**Computed energy above the bulk and band gap of sheets that contain fluorine**

Below are the energy above the bulk and band gap of 9 sheets that contain fluorine, all calculated with PBE+D3(BJ) in GPAW 26.7.0.

\begin{tabular}{lrrr}
\hline
crystal & form & energy above the bulk (J/m²) & band gap (eV) \\
\hline
Sc2Br3F3 & single layer & 0.18 & 3.049 \\
TiSnF8 & 2 layers & 0.27 & 3.758 \\
SrIF & single layer & 0.28 & 4.604 \\
BiAsN2F2 & 2 layers & 0.32 & 2.287 \\
Ti2BrN2F & 2 layers & 0.34 & 0.247 \\
ZrPtP2F2 & single layer & 0.35 & 0.000 \\
AgSiF6 & 2 layers & 0.37 & 0.000 \\
VOF & single layer & 0.41 & 0.000 \\
MoAsF & 2 layers & 0.47 & 0.635 \\
\hline
\end{tabular}

Where the energy above the bulk is higher, the band gap tends to be smaller. Compare MoAsF with ZrPtP2F2. The energy above the bulk of MoAsF is higher (0.47 J/m² against 0.35 J/m²), and still its band gap of 0.635 eV is larger than that of ZrPtP2F2, which is 0.000 eV.